**Calculated mean nearest-neighbour distance and formation energy for crystals of three elements**

Using UPET with PET-MAD-S 1.6, the mean nearest-neighbour distance and formation energy were calculated for 8 crystals of three elements, and the results are collected in the table below. The mean atomic mass is included for comparison. It is found from the formula rather than from the calculations.

```
crystal          structure  mean nearest-neighbour distance (Å)  formation energy (eV/atom)  mean atomic mass (u)
Si5GeN8                 Pm                                1.737                       −1.11                    23
Ti4MoN5               C2/m                                2.101                       −1.67                    36
MgSnP2                 R3m                                2.488                       −0.34                    51
Zr2Mo3N5             P-6m2                                2.203                       −0.88                    54
ZrHf2C3              P-3m1                                2.331                       −1.10                    81
Pd2PbAs2            P4/nmm                                2.673                       −0.23                   114
Cd3PbTe4               R3m                                2.872                       −0.50                   132
TlPbI3    cubic perovskite                                3.390                       −0.76                   158
```

The highest formation energy is found for Pd2PbAs2 and the lowest for Ti4MoN5, with values of −0.23 eV/atom and −1.67 eV/atom. On the whole, the mean nearest-neighbour distance tends to be larger where the formation energy is higher. An exception is MgSnP2: its formation energy is higher than that of TlPbI3 (−0.34 eV/atom against −0.76 eV/atom), yet its mean nearest-neighbour distance is smaller (2.488 Å against 3.390 Å). If the table is split, the 3 crystals that contain nitrogen give a mean formation energy of −1.22 eV/atom, and the remaining crystals give −0.59 eV/atom.